**Computed density of states near the Fermi level and surface energy for films that contain titanium**

For 19 films that contain titanium, the table gives the density of states near the Fermi level and surface energy obtained from PBEsol calculations in Quantum ESPRESSO.

<table>
<tr><th>crystal</th><th>crystal structure</th><th>film</th><th>DOS within 0.2 eV of the Fermi level (states/eV per atom)</th><th>surface energy (J/m²)</th></tr>
<tr><td>Hf2TiC3(001)</td><td>Immm</td><td>14.3 Å</td><td>0.271</td><td>3.821</td></tr>
<tr><td>TiW4(010)</td><td>Fmmm</td><td>4.5 Å</td><td>1.542</td><td>3.270</td></tr>
<tr><td>Ti4CN3(11-20)</td><td>R-3m</td><td>7.5 Å</td><td>0.387</td><td>3.231</td></tr>
<tr><td>TiNbAlC(11-20)</td><td>P-6m2</td><td>7.6 Å</td><td>0.589</td><td>2.823</td></tr>
<tr><td>TiTaMo2(010)</td><td>Imm2</td><td>8.9 Å</td><td>1.039</td><td>2.729</td></tr>
<tr><td>HfTiSi2(010)</td><td>Pmc2_1</td><td>15.3 Å</td><td>0.600</td><td>2.619</td></tr>
<tr><td>TiNi(010)</td><td>P2_1/m</td><td>7.9 Å</td><td>1.099</td><td>2.414</td></tr>
<tr><td>TiMo(110)</td><td>CsCl type</td><td>8.8 Å</td><td>1.175</td><td>2.272</td></tr>
<tr><td>TiAl(001)</td><td>C2/m</td><td>4.3 Å</td><td>1.450</td><td>2.236</td></tr>
<tr><td>TiNbN2(10-10)</td><td>P-3m1</td><td>7.6 Å</td><td>0.570</td><td>2.063</td></tr>
<tr><td>HfTiC2(110)</td><td>P4/mmm</td><td>4.5 Å</td><td>0.129</td><td>1.949</td></tr>
<tr><td>TiSiGe(010)</td><td>C2/c</td><td>16.7 Å</td><td>0.484</td><td>1.718</td></tr>
<tr><td>HfTiSi(001)</td><td>Cmcm</td><td>10.7 Å</td><td>1.192</td><td>1.629</td></tr>
<tr><td>TiAl3Cu(11-20)</td><td>P3m1</td><td>6.2 Å</td><td>0.776</td><td>1.464</td></tr>
<tr><td>TiPtSi2(100)</td><td>Pmn2_1</td><td>8.0 Å</td><td>0.496</td><td>1.319</td></tr>
<tr><td>TiIrO4(010)</td><td>Cmmm</td><td>12.9 Å</td><td>0.481</td><td>0.963</td></tr>
<tr><td>Ti3Sn2Sb2(001)</td><td>C2/m</td><td>10.7 Å</td><td>0.853</td><td>0.717</td></tr>
<tr><td>TiNbO4(100)</td><td>Cmmm</td><td>6.6 Å</td><td>0.453</td><td>0.635</td></tr>
<tr><td>KTiSe2(11-20)</td><td>R3m</td><td>7.5 Å</td><td>0.341</td><td>0.296</td></tr>
</table>

In this table, the density of states near the Fermi level and the surface energy show no clear relation. Among these crystals, TiW4(010) has the highest density of states near the Fermi level, at 1.542 states/eV per atom, while HfTiC2(110) has the lowest, at 0.129 states/eV per atom.